**Crystals of 5 elements: Debye temperature and longitudinal speed of sound**

The table holds calculated Debye temperature and longitudinal speed of sound. It covers 10 crystals of 5 elements. The calculations used Stillinger-Weber in LAMMPS.

<table>
<tr><th>crystal</th><th>structure</th><th>elastic Debye temperature (K)</th><th>longitudinal speed of sound (km/s)</th></tr>
<tr><td>Zn4Cd2Te2SeS3</td><td>Cm</td><td>285</td><td>4.72</td></tr>
<tr><td>CdHg5Te2Se2S2</td><td>C2</td><td>170</td><td>3.14</td></tr>
<tr><td>Zn2CdHgTe2Se2</td><td>Pc</td><td>210</td><td>3.67</td></tr>
<tr><td>Zn2Cd3TeSeS3</td><td>P1</td><td>287</td><td>4.63</td></tr>
<tr><td>ZnCd7Te4Se2S2</td><td>Pm</td><td>231</td><td>3.89</td></tr>
<tr><td>Zn3Hg3TeSe2S3</td><td>P31m</td><td>234</td><td>4.02</td></tr>
<tr><td>Zn3CdTe2SeS</td><td>Pmm2</td><td>266</td><td>4.49</td></tr>
<tr><td>Zn2Hg6Te6SeS</td><td>R3m</td><td>159</td><td>3.05</td></tr>
<tr><td>Cd2Hg6Te6SeS</td><td>Pm</td><td>156</td><td>2.98</td></tr>
<tr><td>Zn3Hg3Te2Se3S</td><td>P31m</td><td>207</td><td>3.67</td></tr>
</table>

The Debye temperature and the longitudinal speed of sound tend to rise together. A higher Debye temperature usually comes with a higher longitudinal speed of sound. An exception: Zn2Cd3TeSeS3 has a higher Debye temperature than Zn4Cd2Te2SeS3 (287 K against 285 K). Its longitudinal speed of sound is lower all the same (4.63 km/s against 4.72 km/s).